### Crystals that contain oxygen: volume per atom and band gap

In this section we turn to 10 crystals that contain oxygen, whose volume per atom and band gap were calculated with optB88-vdW using SIESTA and are set out in the table below.

```
crystal    structure  volume per atom (Å³)  band gap (eV)
Sc3GaO6           R3                11.391            4.2
LaAlO3          Imma                11.194            3.7
LaYO3          P-3m1                15.146            3.5
TiO2            Pbcn                10.423            2.6
SrZnSO          Cmcm                17.971            2.2
SnSiO4         P-3m1                22.921            1.0
ZnGe2SnO5       P3m1                14.899            0.0
WSO            P-6m2                14.757            0.0
TiNbO4          Cmmm                11.307            0.0
CsLaTa2O6      Fm-3m                13.737            0.0
```

No clear connection between the band gap and the volume per atom can be made out in this table.